Given: the Poisson's ratio and bulk modulus of 15 crystals that contain hydrogen, as calculated with LDA in VASP.

```
crystal,Poisson's ratio,bulk modulus (GPa)
MgH2 (rutile),0.2462,55.17
CaMgFeH6 (F-43m),0.2133,77.22
LiH (rock salt),0.0723,41.01
BaCaLi2H6 (Fm-3m),0.1140,50.18
CsKHI (P4mm),0.3770,12.01
LaH2 (fluorite),0.3005,69.91
BaH2 (fluorite),0.2733,33.19
NaLi3H4 (Pm-3m),0.1172,35.70
K2HCl (P4/mmm),0.2677,21.41
BaSr2Al3Si3H3 (R3),0.1936,57.52
KH (rock salt),0.2111,17.59
HgH2 (rutile),0.3276,23.54
AlH3 (R-3c),0.0754,42.21
HfTiH4 (P4/mmm),0.3961,159.87
YH2 (fluorite),0.2559,92.10
```

Of these, HfTiH4 has the highest bulk modulus (159.87 GPa) and CsKHI the lowest bulk modulus (12.01 GPa). In this table, Poisson's ratio and bulk modulus show no clear relation. The 3 crystals that contain potassium have a mean bulk modulus of 17.00 GPa, the others one of 61.47 GPa. The Poisson's ratio of CaMgFeH6, 0.2133, is close to that of KH, 0.2111. The bulk modulus is not: 77.22 GPa for CaMgFeH6, 17.59 GPa for KH.